## Films that contain carbon: electron affinity, minimum direct gap and ionisation energy

We calculated the electron affinity, minimum direct gap and ionisation energy of 11 films that contain carbon. The method was HSE06@PBE. The calculations ran in GPAW 26.7.0. Before these calculations, all structures were relaxed with r2SCAN.

```
crystal	crystal structure	film	electron affinity (eV)	minimum direct gap (eV)	ionisation energy (eV)
Cs2PtC2(11-20)	P-3m1	11.5 Å	1.0	1.90	2.579
Na2PdC2(11-20)	P-3m1	4.5 Å	1.9	2.31	3.874
MgAl2C2(10-11)	P-3m1	5.2 Å	2.1	2.27	4.074
Na2PtC2(11-20)	P-3m1	9.1 Å	3.2	0.86	4.093
HfSiC2(11-20)	P3m1	8.4 Å	2.2	2.09	4.180
LaCO(010)	C2/m	7.9 Å	0.9	4.64	5.421
MgCd2C3N6(010)	C2/m	10.3 Å	2.4	3.61	5.742
CaC2(110)	I4/mmm	16.2 Å	3.1	2.89	5.809
LiC(100)	Immm	5.4 Å	2.2	4.64	6.787
Al4CO4(010)	Cmc2_1	8.6 Å	4.6	2.20	6.794
Ag2CO3(001)	P2_1/m	9.8 Å	4.9	2.62	7.294
```

The electron affinity ranges from 0.9 eV for LaCO(010) to 4.9 eV for Ag2CO3(001). As a rule, a larger electron affinity goes with a higher ionisation energy in this table.

The tendency does not hold for Na2PtC2(11-20) and LiC(100). The electron affinity of Na2PtC2(11-20) is 3.2 eV, that of LiC(100) is 2.2 eV. The ionisation energy of Na2PtC2(11-20) is 4.093 eV, that of LiC(100) is 6.787 eV, so it is lower for Na2PtC2(11-20). MgAl2C2(10-11) and LaCO(010) are another exception. MgAl2C2(10-11) has the larger electron affinity, with 2.1 eV against 0.9 eV. Yet its ionisation energy of 4.074 eV is lower than that of LaCO(010), which is 5.421 eV. Take the 3 crystals that contain oxygen. Their electron affinities average 3.5 eV. The remaining crystals average 2.3 eV.